# Computed maximum zone-centre phonon frequency without LO shift, shear modulus, bulk modulus and density across a set of crystals of space group P2/m

Using MACE 0.3.16, the maximum zone-centre phonon frequency without LO shift, shear modulus, bulk modulus and density of the 9 crystals of space group P2/m collected in this table were computed with MACE-MPA-0.

```
crystal,"max. phonon at Γ, no LO shift (cm⁻¹)",shear modulus (GPa),bulk modulus (GPa),density (g/cm³)
ZnGaS2Cl,364.54,15.7,43.22,3.61
PdPtS2,393.18,25.8,109.72,7.91
Zr3GeO8,732.19,83.7,190.88,5.28
ZrHfNb2O8,621.25,89.1,266.62,7.42
ZrTiCr2N4,515.44,93.8,222.34,6.41
Fe3NiPt3Ir,252.98,100.2,224.75,14.98
Fe3CoNi8,264.24,101.2,205.82,8.61
NbCrMo2N4,618.16,156.3,340.12,8.27
TiTaNb2C4,717.81,200.3,324.55,8.69
```

Across the table, the density ranges from 3.61 g/cm³ for ZnGaS2Cl to 14.98 g/cm³ for Fe3NiPt3Ir. Crystals with a higher density tend to have a higher shear modulus as well. One deviation concerns PdPtS2 and ZrTiCr2N4, where the density is higher for PdPtS2 (7.91 g/cm³, compared with 6.41 g/cm³ for ZrTiCr2N4) but the shear modulus of PdPtS2 (25.8 GPa) is lower than that of ZrTiCr2N4 (93.8 GPa).